# Crystals of space group Aem2: lattice parameter c and formation energy

This table gives 9 crystals of space group Aem2 with their lattice parameter c and formation energy, calculated in the unnamed code with PBEsol. The mean atomic mass column comes from the formula, not from the calculations.

| crystal | c (Å) | formation energy (eV/atom) | mean atomic mass (u) |
|---|---|---|---|
| In2HgTe4 | 12.3896 | -0.2488 | 134.38 |
| CdCu2SnTe4 | 12.2633 | -0.1185 | 108.58 |
| GaFe2AgTe4 | 12.0949 | 0.1077 | 99.96 |
| CdCu2SiTe4 | 11.9437 | -0.0624 | 97.25 |
| CdCu2SiSe4 | 11.2354 | -0.2716 | 72.93 |
| TiZnCu2Se2S2 | 10.8382 | -0.5982 | 57.80 |
| CdCu2SiS4 | 10.6959 | -0.4367 | 49.48 |
| Al2GaInN4 | 9.1003 | -0.8320 | 36.82 |
| VMoSi2Ge2 | 7.9915 | -0.3754 | 58.05 |

On the whole, mean atomic mass follows lattice parameter c: the larger the lattice parameter c, the higher the mean atomic mass, with exceptions. One exception: the lattice parameter c of CdCu2SiS4 is larger than that of VMoSi2Ge2, 10.6959 Å against 7.9915 Å, yet its mean atomic mass, 49.48 u, is lower than 58.05 u.